This table lists the densities of states near the Fermi level of 7 crystals of space group P6_3/mmc that contain carbon, which I calculated with SCAN in GPAW. All structures come from an earlier relaxation with r2SCAN, and I used them as they were. The mean atomic mass follows from the chemical formula alone, so it is not a computed result.

| crystal | mean atomic mass (u) | DOS within 0.2 eV of the Fermi level (states/eV per atom) |
|---|---|---|
| InBC | 45.88 | 0.22 |
| Zr3C2 | 59.54 | 0.23 |
| Hf3C2 | 111.90 | 0.24 |
| ReC2 | 70.08 | 0.37 |
| V2GaC | 45.90 | 0.55 |
| V2GeC | 46.63 | 0.60 |
| V2SnC | 58.15 | 0.66 |

The density of states near the Fermi level and the mean atomic mass appear unrelated in this set of crystals. I find the highest density of states near the Fermi level for V2SnC (0.66 states/eV per atom) and the lowest density of states near the Fermi level for InBC (0.22 states/eV per atom). Of the crystals in the table, 3 contain vanadium. Their mean density of states near the Fermi level is 0.60 states/eV per atom, while the others average 0.27 states/eV per atom.